**Calculated density of states near the Fermi level, change in volume per atom and distance to the site's neighbours of point defects in crystals that contain silicon**

Calculations with the unnamed code at the HSE06 level furnish the density of states near the Fermi level, change in volume per atom and distance to the site's neighbours of the 13 point defects in crystals that contain silicon collected in the following table.

| crystal | crystal structure | defect | DOS within 0.4 eV of the Fermi level (states/eV per atom) | change in volume (%) | mean distance to neighbours (Å) |
|---|---|---|---|---|---|
| AlCo2Si2 | P-3m1 | Mn-doped, cell of 30 atoms | 0.30 | 0.57 | 2.4469 |
| BaSi2 | CdI2 type | 11.1% Sc | 0.21 | -3.55 | 3.0451 |
| V3Si | Pm-3n | As-doped, cell of 32 atoms | 0.90 | 0.23 | 2.6322 |
| Si4GeC2 | R3m | Sn-doped, cell of 42 atoms | 0.15 | 1.06 | 2.4474 |
| TiSi2 | Fddd | 6.25% Mg | 0.26 | 0.83 | 2.7639 |
| HfSi2 | Cmcm | Sc-doped, cell of 30 atoms | 0.18 | 0.22 | 2.7801 |
| Y5Si3 | P6_3/mcm | Pb-doped, cell of 32 atoms | 0.43 | 1.54 | 3.2788 |
| Nb3Si | Pm-3n | Ga-doped, cell of 32 atoms | 0.86 | 0.59 | 2.8873 |
| HfNi2Si2 | I4/mmm | As-doped, cell of 45 atoms | 0.33 | 0.44 | 2.3087 |
| Nb5Si3 | P6_3/mcm | As-doped, cell of 32 atoms | 0.41 | 0.23 | 2.8212 |
| Mg2Pd3Si | R-3m | Bi-doped, cell of 24 atoms | 0.23 | 4.87 | 2.6954 |
| Hf3Si2 | P4/mbm | 4.17% Nb | 0.49 | -0.72 | 2.7365 |
| PtSi | Pnma | 12.5% Pb | 0.20 | 5.81 | 2.8079 |

Knowing the change in volume per atom of a crystal in this set would tell one little about its density of states near the Fermi level.